For 9 crystals that contain scandium, the band gaps were calculated with mBJ in VASP 6.6.1 and are given in the table. The calculations were based on structures previously relaxed with PBE. Values of the mean atomic mass derive from the formula rather than from the calculations.

```
crystal,mean atomic mass (u),band gap (eV)
ScBO3 (R-3c),21,5.4
Sc2O3 (C2/m),28,5.3
ScGaO3 (P6_3/mmc),33,4.8
Sc2GaN3 (P-3m1),34,1.8
Sc4GaInN6 (Pmmm),37,1.9
Sc3Ga2InN6 (C2/m),39,1.5
ScAlBi2O6 (P4/mmm),59,1.6
Sc2PbS4 (Pnma),61,2.2
ScGaAs2 (R3m),66,1.5
```

Averaged over the 4 crystals that contain oxygen, the band gap is 4.3 eV. Over the other crystals it is 1.8 eV. Crystals with a larger band gap tend to have a lower mean atomic mass. Sc2PbS4 does not follow this tendency. Compared with Sc2GaN3, it has the larger band gap (2.2 eV against 1.8 eV), but the higher mean atomic mass (61 u against 34 u). No statement on whether these crystals can be made is implied by the calculations. Some of them have not been made and exist only on paper.